The table lists density, formation energy and band gap for 9 crystals that contain tellurium, calculated with PBE in VASP 6.6.1.

| crystal | structure | density (g/cm³) | formation energy (eV/atom) | band gap (eV) |
|---|---|---|---|---|
| Mg4CdTe5 | R3m | 4.043 | -0.7917 | 1.61 |
| Be4TeO7 | F-43m | 4.075 | -2.1751 | 1.29 |
| Mg2ZnCdTe2Se2 | Cmm2 | 4.420 | -0.7869 | 1.25 |
| CsLuTeSe | Pmm2 | 4.525 | -1.2581 | 1.55 |
| MgZnCd2Te4 | Aem2 | 5.035 | -0.5545 | 1.07 |
| Zn2Cd3Te2Se2S | Cm | 5.300 | -0.5535 | 0.38 |
| ZnCd2Te3 | I-4m2 | 5.491 | -0.4480 | 0.66 |
| Sc2BiSbTe4Se2 | Pm | 5.562 | -0.7443 | 0.41 |
| BiSbTe3 | C2 | 6.611 | -0.0721 | 0.34 |

At 1.61 eV, the band gap of Mg4CdTe5 is the largest band gap in the table. At 0.34 eV, that of BiSbTe3 is the smallest band gap. On the whole, the band gap is smaller where the density is higher.

The trend does not hold for CsLuTeSe and Be4TeO7. CsLuTeSe has the higher density, 4.525 g/cm³ against 4.075 g/cm³, but its band gap is larger, 1.55 eV against 1.29 eV. The mean band gap is 1.31 eV among the 3 crystals that contain magnesium and 0.77 eV among the others.